## Computed values: density and mean nearest-neighbour distance of crystals that contain iodine

This table holds calculated density and mean nearest-neighbour distance for 15 crystals that contain iodine. The method was LDA, run in SIESTA 5.4.2. Bear in mind that the mean atomic mass is not a computed value. The formula fixes it.

```
crystal    structure  density (g/cm³)  mean atomic mass (u)  mean nearest-neighbour distance (Å)
BiI        CsCl type             9.14                   168                               3.4095
InI             Cmcm             5.96                   121                               3.1901
Ca4SiI4        P-43m             3.23                    77                               2.9996
RbGeI2Br          Cm             4.57                    98                               2.9410
Cs2CoAsI        Ima2             5.20                   105                               2.7966
CuI        rock salt             7.30                    95                               2.7872
GaCuI4          C2/m             6.08                   107                               2.7712
NbAsI           P3m1             7.10                    98                               2.6651
HfPI            P3m1             7.40                   112                               2.6494
Mg2AsI           R3m             3.41                    63                               2.6023
NbPI            P3m1             6.34                    84                               2.5956
CuI            P-3m1             6.37                    95                               2.5864
Sr2CuI2O2     I4/mmm             5.79                    75                               2.5204
Li3ICl2       I4/mmm             3.16                    36                               2.4818
MgPbI2O2        Pmm2             6.27                    86                               2.4144
```

BiI has the largest mean nearest-neighbour distance in the table, at 3.4095 Å. MgPbI2O2 has the smallest mean nearest-neighbour distance, at 2.4144 Å. Compare the mean atomic mass with the mean nearest-neighbour distance. In most cases the crystal whose mean atomic mass is higher also has the larger mean nearest-neighbour distance. Compare HfPI and Ca4SiI4. HfPI has the higher mean atomic mass, 112 u against 77 u. But its mean nearest-neighbour distance, 2.6494 Å, is smaller than the 2.9996 Å of Ca4SiI4.